### Calculated band gap, ionisation energy and electron affinity for films that contain germanium

The table lists the band gap, ionisation energy and electron affinity of 14 films that contain germanium, as calculated with PBE in VASP 6.6.1. Prior to these calculations, the structures had been relaxed with r2SCAN.

| crystal | crystal structure | film | band gap (eV) | ionisation energy (eV) | electron affinity (eV) |
|---|---|---|---|---|---|
| SiGe2(100) | C2/m | 17.8 Å, H-capped | 0.8 | 4.297 | 3.49 |
| Si2Ge3Sn(100) | I-4m2 | 8.1 Å, H-capped | 0.8 | 4.321 | 3.48 |
| Si2Ge2H(0001) | – | 13 Å, H-capped, H at the surface | 0.7 | 4.347 | 3.64 |
| SiGe(10-10) | P6_3mc | 10.2 Å, H-capped | 0.7 | 4.383 | 3.66 |
| SiGe5(100) | I-4m2 | 6.0 Å, H-capped | 1.4 | 4.561 | 3.16 |
| Si5Ge(100) | Imm2 | 7.8 Å, H-capped | 1.2 | 4.686 | 3.50 |
| GeSnTeSe(11-20) | R3m | 4.2 Å | 0.9 | 4.717 | 3.81 |
| Si3Ge2Sn(11-20) | P3m1 | 6.0 Å, H-capped | 1.5 | 4.719 | 3.24 |
| CdGeAs2(110) | I-42d | 8.4 Å | 0.6 | 4.977 | 4.34 |
| Si2Ge2Br(0001) | – | 13 Å, H-capped, Br at the surface | 0.5 | 5.354 | 4.90 |
| Si2Ge2Cl(0001) | – | 13 Å, H-capped, Cl at the surface | 0.5 | 5.864 | 5.35 |
| LaTaSiGeO8(100) | I-4m2 | 3.5 Å | 2.0 | 6.652 | 4.69 |
| Si2Ge2F(0001) | – | 13 Å, H-capped, F at the surface | 0.5 | 7.171 | 6.63 |
| GeO2(100) | Pbcn | 4.3 Å | 2.3 | 8.088 | 5.83 |

Crystals with a larger electron affinity tend to have a higher ionisation energy as well. Si2Ge2H(0001) does not follow this tendency. Compared with Si3Ge2Sn(11-20), it has the larger electron affinity (3.64 eV against 3.24 eV), but the lower ionisation energy (4.347 eV against 4.719 eV).